## Calculated effective electron mass and energy above the bulk of sheets that contain oxygen

This table gives effective electron mass and energy above the bulk for 9 sheets that contain oxygen. They were computed in VASP at the PBE+D3(BJ) level.

```
crystal,form,electron mass (mₑ),energy above the bulk (J/m²)
ZrHfO4,2 layers,1.521,0.361
CdMoTeO6,2 layers,1.113,0.529
Hg3B2O6,2 layers,0.851,0.470
SrH4O3,single layer,0.680,0.609
Hg2GeO4,2 layers,0.650,0.694
ZrMo2O8,2 layers,0.643,0.463
MgCdH4O4,single layer,0.530,0.556
WMoO4,single layer,0.431,0.445
CdH2O2,3 layers,0.307,0.547
```

At 0.694 J/m², the energy above the bulk of Hg2GeO4 is the highest in the table. The lowest is that of ZrHfO4, at 0.361 J/m². The energy above the bulk and the effective electron mass show no clear relation in this table.